Computed band gap and mean nearest-neighbour distance of crystals of space group I-4m2

Using VASP 6.6.1 with optB86b-vdW, we calculated the band gap and mean nearest-neighbour distance of 13 crystals of space group I-4m2. Here are the numbers. The mean atomic mass needs no calculation of this kind, since the formula fixes it.

```json
[
  {"crystal": "AlB2N3", "band gap (eV)": 3.3, "mean atomic mass (u)": 15.1, "mean nearest-neighbour distance (Å)": 1.6522},
  {"crystal": "AlIn2N3", "band gap (eV)": 0.5, "mean atomic mass (u)": 49.8, "mean nearest-neighbour distance (Å)": 2.0457},
  {"crystal": "Li2MgZrO4", "band gap (eV)": 3.1, "mean atomic mass (u)": 24.2, "mean nearest-neighbour distance (Å)": 2.1015},
  {"crystal": "Zn5Se3S2", "band gap (eV)": 1.4, "mean atomic mass (u)": 62.8, "mean nearest-neighbour distance (Å)": 2.3990},
  {"crystal": "Mg5Se3S2", "band gap (eV)": 2.8, "mean atomic mass (u)": 42.3, "mean nearest-neighbour distance (Å)": 2.5104},
  {"crystal": "Cd5Se3S2", "band gap (eV)": 0.6, "mean atomic mass (u)": 86.3, "mean nearest-neighbour distance (Å)": 2.5997},
  {"crystal": "Hg5Se3S2", "band gap (eV)": 0.0, "mean atomic mass (u)": 130.4, "mean nearest-neighbour distance (Å)": 2.6271},
  {"crystal": "GaIn2Sb2P", "band gap (eV)": 0.0, "mean atomic mass (u)": 95.6, "mean nearest-neighbour distance (Å)": 2.6419},
  {"crystal": "MgScSe2I", "band gap (eV)": 1.7, "mean atomic mass (u)": 70.8, "mean nearest-neighbour distance (Å)": 2.6639},
  {"crystal": "TaAl2Ni", "band gap (eV)": 0.0, "mean atomic mass (u)": 73.4, "mean nearest-neighbour distance (Å)": 2.6816},
  {"crystal": "GeSb2Te2Se2", "band gap (eV)": 0.0, "mean atomic mass (u)": 104.2, "mean nearest-neighbour distance (Å)": 2.9313},
  {"crystal": "GaPb", "band gap (eV)": 0.0, "mean atomic mass (u)": 138.5, "mean nearest-neighbour distance (Å)": 2.9497},
  {"crystal": "GeBi2Te2Se2", "band gap (eV)": 0.0, "mean atomic mass (u)": 129.1, "mean nearest-neighbour distance (Å)": 2.9700}
]
```

Going down the group in the series Zn5Se3S2 1.4 eV, Cd5Se3S2 0.6 eV, Hg5Se3S2 0.0 eV, the band gap decreases at every step. There is a tendency for a larger band gap to come with a lower mean atomic mass, with some exceptions.

One exception is MgScSe2I compared with AlIn2N3: MgScSe2I has the larger band gap of the two (1.7 eV against 0.5 eV), yet its mean atomic mass is higher (70.8 u against 49.8 u). On average, the band gap is 2.5 eV for the 3 crystals that contain magnesium and 0.6 eV for all others.